Arsenic-doped crystals: calculated substitution energy and change in volume per atom

The substitution energy and change in volume per atom of 13 arsenic-doped crystals were calculated with PBEsol in the unnamed plane-wave code, and the results are collected in the following table.

| crystal | crystal structure | defect | substitution energy (eV) | change in volume (%) |
|---|---|---|---|---|
| TaP | I4_1md | As-doped, cell of 36 atoms | 0.926 | 0.5 |
| InN | wurtzite | As-doped, cell of 48 atoms | 1.496 | -0.6 |
| HgSe | zinc blende | As-doped, cell of 32 atoms | 1.042 | -0.5 |
| ThSb2 | Cmme | As-doped, +1.5% biaxial strain in the (110) plane, cell of 24 atoms | -0.269 | -0.6 |
| Si2Ge | P3m1 | As-doped, cell of 54 atoms | 0.414 | 0.0 |
| Zr5Si3 | P6_3/mcm | As-doped, cell of 32 atoms | -0.598 | 0.0 |
| Si7Ge | Pm | As-doped, cell of 32 atoms | 0.438 | 0.4 |
| InP | wurtzite | As-doped, cell of 36 atoms | 0.069 | 0.6 |
| ZrSiC2 | P3m1 | As-doped, cell of 48 atoms | 0.366 | 2.7 |
| AlCuO2 | P6_3/mmc | As-doped, cell of 32 atoms | 6.867 | 4.1 |
| ZnAg2GeTe4 | I-4 | As-doped, cell of 32 atoms | 0.780 | -1.7 |
| In2O3 | R-3c | As-doped, cell of 30 atoms | 2.097 | -0.1 |
| Mg3Pb4Se4S3 | R3m | As-doped, cell of 42 atoms | 1.747 | -0.4 |

Of all the crystals in the table, As-doped AlCuO2 has the largest change in volume per atom, 4.1 %, and As-doped ZnAg2GeTe4 the smallest, -1.7 %. Sorting the crystals by substitution energy leaves the change in volume per atom scattered, so within this table the two are not clearly related. The defect energies are for neutral defects, with atoms exchanged with the pure elements.